## Band gap and volume per atom in a set of crystals that contain tin

We used GPAW 26.7.0 with r2SCAN+D3(BJ) to calculate the band gap and volume per atom of 11 crystals that contain tin. The table shows what came out.

```
crystal    structure  band gap (eV)  volume per atom (Å³)
HfTaSnSe6       P3m1          0.000                  24.4
SnTeS         P6_3mc          0.000                  26.2
GeSnSe3S          Pm          0.347                  23.6
SnS2        P6_3/mmc          0.438                  22.6
TiSnS4          P3m1          0.716                  21.2
CdSnS2           R3m          0.980                  27.3
SnSeS         P6_3mc          1.076                  24.4
ZrSnS4          P3m1          1.336                  22.9
HfSnS4          P3m1          1.488                  22.8
SnO2          P6_3mc          2.412                  12.8
SnO2           Fd-3m          2.633                  28.3
```

The volume per atom and the band gap do not seem to be connected in any clear way here. The series TiSnS4 21.2 Å³, ZrSnS4 22.9 Å³, HfSnS4 22.8 Å³ swaps one element for the next one down its group, and the volume per atom goes up at some steps and down at others. SnO2 (Fd-3m) comes out with the largest volume per atom in the table, 28.3 Å³, while SnO2 (P6_3mc) has the smallest, 12.8 Å³.